This table holds the density and volume per atom that I calculated for 12 crystals that contain palladium. The calculations were done with EAM in LAMMPS. I derived the mean atomic mass from each formula. It is not a calculated result.

<table>
<tr><th>crystal</th><th>density (g/cm³)</th><th>mean atomic mass (u)</th><th>volume per atom (Å³)</th></tr>
<tr><td>Fe3Pd (Cu3Au type)</td><td>8.971</td><td>68.5</td><td>12.677</td></tr>
<tr><td>Cu7Pd (Pmm2)</td><td>9.230</td><td>68.9</td><td>12.397</td></tr>
<tr><td>CoNi2Pd (P4/mmm)</td><td>9.687</td><td>70.7</td><td>12.117</td></tr>
<tr><td>Co3Pd (Fm-3m)</td><td>9.757</td><td>70.8</td><td>12.051</td></tr>
<tr><td>CoNi4Pd5 (P-6m2)</td><td>10.347</td><td>82.6</td><td>13.253</td></tr>
<tr><td>CoPd (R-3m)</td><td>10.392</td><td>82.7</td><td>13.211</td></tr>
<tr><td>Ni9PdPt2 (P4/mmm)</td><td>12.199</td><td>85.4</td><td>11.625</td></tr>
<tr><td>Cu3Pd5 (I4/mmm)</td><td>10.859</td><td>90.3</td><td>13.815</td></tr>
<tr><td>CoPd5 (C2/m)</td><td>11.510</td><td>98.5</td><td>14.211</td></tr>
<tr><td>CoCuPdPt (Pmmm)</td><td>13.592</td><td>106.0</td><td>12.949</td></tr>
<tr><td>PdPt (Imma)</td><td>16.988</td><td>150.8</td><td>14.736</td></tr>
<tr><td>PdPt (P-3m1)</td><td>16.761</td><td>150.8</td><td>14.935</td></tr>
</table>

In most cases I see a higher mean atomic mass go along with a larger volume per atom. An exception is Fe3Pd: its volume per atom (12.677 Å³) is larger than that of Ni9PdPt2 (11.625 Å³), yet its mean atomic mass (68.5 u) is lower than that of Ni9PdPt2 (85.4 u). Among the entries, 3 crystals contain nickel. Their mean volume per atom comes to 12.332 Å³, while the remaining crystals give 13.442 Å³.